Calculated defect formation energy and density of states near the Fermi level of point defects in crystals that contain tantalum

The table below lists the defect formation energy and density of states near the Fermi level of 9 point defects in crystals that contain tantalum. All values were calculated with PBEsol in VASP.

\begin{tabular}{lrrrr}
\hline
crystal & crystal structure & defect & defect formation energy (eV) & DOS within 0.4 eV of the Fermi level (states/eV per atom) \\
\hline
TaNbN2 & Pmm2 & Nb-on-Ta antisite (site 2 of 2), cell of 24 atoms & -0.04 & 0.10 \\
ZrTa2C3 & Immm & Zr vacancy, cell of 29 atoms & 5.85 & 0.25 \\
HfTa2Nb3N6 & Amm2 & N vacancy (next to 3 Nb and 3 Ta), cell of 23 atoms & 2.93 & 0.32 \\
TaWMo2N4 & P3m1 & Ta vacancy, cell of 31 atoms & 0.72 & 0.34 \\
TaNbAsP & Cm & P vacancy (site 1 of 2), cell of 23 atoms & 4.73 & 0.40 \\
TaW2C3 & P-6m2 & Ta-on-W antisite, cell of 24 atoms & 0.11 & 0.43 \\
Ti3TaSi4 & Pmmm & Si-on-Ta antisite, cell of 32 atoms & 0.66 & 0.57 \\
TaCr2 & P6\_3/mmc & Ta vacancy, cell of 35 atoms & 4.92 & 0.93 \\
TaNbCo4 & F-43m & Ta vacancy, cell of 23 atoms & 2.60 & 1.40 \\
\hline
\end{tabular}

For this set of crystals, the defect formation energy does not follow the density of states near the Fermi level in any obvious way. If we separate out the 3 crystals that contain nitrogen, their mean density of states near the Fermi level comes to 0.25 states/eV per atom, against 0.66 states/eV per atom for the rest. We treat only neutral defects, and the defect energies assume that atoms are exchanged with the pure elements.